# Results for crystals that contain aluminium: longitudinal speed of sound, Young's modulus and density

The table below lists the longitudinal speed of sound, Young's modulus and density of 12 crystals that contain aluminium, all calculated with PBEsol in VASP 6.6.1.

```
crystal	structure	longitudinal speed of sound (km/s)	Young's modulus (GPa)	density (g/cm³)
AlAu3	Cu3Au type	3.545	73.90	15.57
AlNiCuIr	Pmmm	5.343	221.98	11.56
Ti3Al2W3	R32	5.244	185.60	10.05
AlB3Sb4	Amm2	5.286	130.32	5.48
TiAlN2	P4/mmm	10.599	477.96	4.78
CsAlO2	Fd-3m	5.821	122.01	4.76
AlAgAs2P2	C2	4.505	72.13	4.71
KNaAlGaTe4	I222	2.948	33.51	4.71
Al3GaSb3As	R3m	4.710	79.74	4.46
Al2InB3N6	P31m	8.949	253.24	4.44
Al4Sb3As	P-4m2	4.889	78.07	4.12
Al2InAsP2	Imm2	5.837	97.31	3.71
```

- At the top end of the longitudinal speed of sound values sits TiAlN2 with 10.599 km/s. At the bottom end is KNaAlGaTe4 with 2.948 km/s.
- As a rule, though not a strict one, the longitudinal speed of sound increases along with the Young's modulus.
- One exception is given by Ti3Al2W3 and Al2InAsP2: the Young's modulus is higher for Ti3Al2W3 (185.60 GPa) than for Al2InAsP2 (97.31 GPa), while the longitudinal speed of sound is lower for Ti3Al2W3 (5.244 km/s) than for Al2InAsP2 (5.837 km/s).